Crystals with the Heusler structure: density, mean nearest-neighbour distance and maximum atomic spin moment

The table lists the density, mean nearest-neighbour distance and maximum atomic spin moment of 15 crystals with the Heusler structure, calculated with PBEsol in Quantum ESPRESSO.

| crystal | density (g/cm³) | mean nearest-neighbour distance (Å) | max. spin moment of an atom (μB) |
|---|---|---|---|
| CoAu2Sn | 14.3 | 2.7854 | 1.48 |
| CoAg2Sn | 9.9 | 2.7758 | 1.42 |
| MnPd2Sb | 10.0 | 2.7577 | 3.95 |
| FeOs2Sn | 15.6 | 2.6777 | 3.07 |
| CuRu2Sn | 11.1 | 2.6561 | 0.34 |
| CoCu2Sn | 9.5 | 2.5854 | 0.98 |
| TaMn2Al | 10.2 | 2.5651 | 1.12 |
| MnAlRu2 | 9.2 | 2.5555 | 2.44 |
| AlCo2Mo | 8.1 | 2.5202 | 1.10 |
| Fe2CoRh | 9.4 | 2.5055 | 2.99 |
| AlFe2Mo | 8.1 | 2.5017 | 0.45 |
| AlCo2Ru | 8.5 | 2.5015 | 1.50 |
| TiFeCo2 | 7.8 | 2.4846 | 2.80 |
| MnAlNi2 | 7.1 | 2.4749 | 3.22 |
| Co2NiGe | 9.5 | 2.4211 | 1.11 |

A larger mean nearest-neighbour distance mostly goes with a higher density. The trend does not hold for AlCo2Mo compared with Co2NiGe. With a mean nearest-neighbour distance of 2.5202 Å against 2.4211 Å, AlCo2Mo still has the lower density, 8.1 g/cm³ against 9.5 g/cm³. CoAg2Sn and CuRu2Sn also depart from the trend. The mean nearest-neighbour distance of CoAg2Sn is larger, 2.7758 Å compared with 2.6561 Å, but its density of 9.9 g/cm³ is lower than the 11.1 g/cm³ of CuRu2Sn. The mean nearest-neighbour distance of CoAu2Sn (2.7854 Å) is close to that of CoAg2Sn (2.7758 Å). Their densities, 14.3 g/cm³ and 9.9 g/cm³, are not. In the series CoCu2Sn 2.5854 Å, CoAg2Sn 2.7758 Å, CoAu2Sn 2.7854 Å, one element moves down its group, and the mean nearest-neighbour distance rises at each step.